# The lattice parameter a and density of crystals with the rock-salt structure that contain antimony

In the table that follows, 8 crystals with the rock-salt structure that contain antimony are listed together with their lattice parameter a and density, as calculated with PBE in VASP. The mean atomic mass given in the table is not a result of the calculations but follows directly from the formula.

| crystal | a (Å) | density (g/cm³) | mean atomic mass (u) |
|---|---|---|---|
| SbC | 4.885 | 7.6 | 66.89 |
| MoSb | 5.519 | 8.6 | 108.86 |
| PtSb | 5.535 | 12.4 | 158.42 |
| InSb | 6.149 | 6.8 | 118.29 |
| SnSb | 6.188 | 6.7 | 120.23 |
| SbBr | 6.304 | 5.3 | 100.83 |
| NdSb | 6.399 | 6.7 | 133.00 |
| LaSb | 6.550 | 6.2 | 130.34 |

In general, a larger lattice parameter a is accompanied by a lower density, although the relation is not strict. Comparison of PtSb with SbC shows a departure from this pattern. The lattice parameter a of PtSb is larger (5.535 Å compared with 4.885 Å), whereas its density is higher (12.4 g/cm³ compared with 7.6 g/cm³). A nearly equal lattice parameter a is found for MoSb (5.519 Å) and PtSb (5.535 Å), whereas the density is 8.6 g/cm³ for the former and 12.4 g/cm³ for the latter. Of all entries, the lattice parameter a of LaSb is the largest, with 6.550 Å. The lattice parameter a of SbC is the smallest, with 4.885 Å. PBE usually gives volumes slightly larger than measured, and hence densities slightly too low.